# Exercise: maximum shift of a host atom, defect formation energy and outward shift of the neighbours for a set of oxygen vacancies in crystals that contain oxygen

The table below listed the maximum shift of a host atom, defect formation energy and outward shift of the neighbours of 9 oxygen vacancies in crystals that contain oxygen, all calculated with MACE-MPA-0 in MACE.

```
crystal    crystal structure                                                                                         defect  max. shift of a host atom (Å)  defect formation energy (eV)  mean outward shift of neighbours (Å)
CaCuO2                P4/mmm                                                                    O vacancy, cell of 31 atoms                           0.17                         2.502                                 −0.01
In4Te3O3                  Cm                                                      O vacancy (site 3 of 3), cell of 29 atoms                           0.77                         3.032                                  0.23
ZrTi3O8                 P2/m                                                      O vacancy (site 2 of 4), cell of 47 atoms                           0.30                         3.799                                  0.28
GeSn3O8                 Pmmm                                                      O vacancy (site 1 of 4), cell of 23 atoms                           0.21                         4.345                                 −0.03
Zr2HfTiO8               Cmm2                                                      O vacancy (site 2 of 4), cell of 23 atoms                           0.28                         5.549                                  0.17
Mg2ZnO3                P-3m1  O vacancy (next to 3 Mg and 3 Zn), +1.2% biaxial strain in the (0001) plane, cell of 23 atoms                           0.16                         5.655                                 −0.05
Ti3NbO8                 Pmm2                                                      O vacancy (site 2 of 6), cell of 23 atoms                           0.35                         6.185                                 −0.23
GaBO3                   R-3c                                                                    O vacancy, cell of 39 atoms                           0.35                         6.243                                 −0.05
MgAl2O4               spinel                                                                    O vacancy, cell of 27 atoms                           0.20                         8.053                                 −0.09
```

When the crystals were compared by outward shift of the neighbours and by defect formation energy, a larger outward shift of the neighbours was mostly matched by a lower defect formation energy. This did not hold for the O vacancy in ZrTi3O8 and the O vacancy in CaCuO2. Although the outward shift of the neighbours was larger for the O vacancy in ZrTi3O8 (0.28 Å) than for the O vacancy in CaCuO2 (−0.01 Å), the defect formation energy of the O vacancy in ZrTi3O8 (3.799 eV) was higher than that of the O vacancy in CaCuO2 (2.502 eV). Reading down the column, we found the largest outward shift of the neighbours for the O vacancy in ZrTi3O8 (0.28 Å) and the smallest outward shift of the neighbours for the O vacancy in Ti3NbO8 (−0.23 Å). The defects were neutral, and their energies were for atoms exchanged with the pure elements.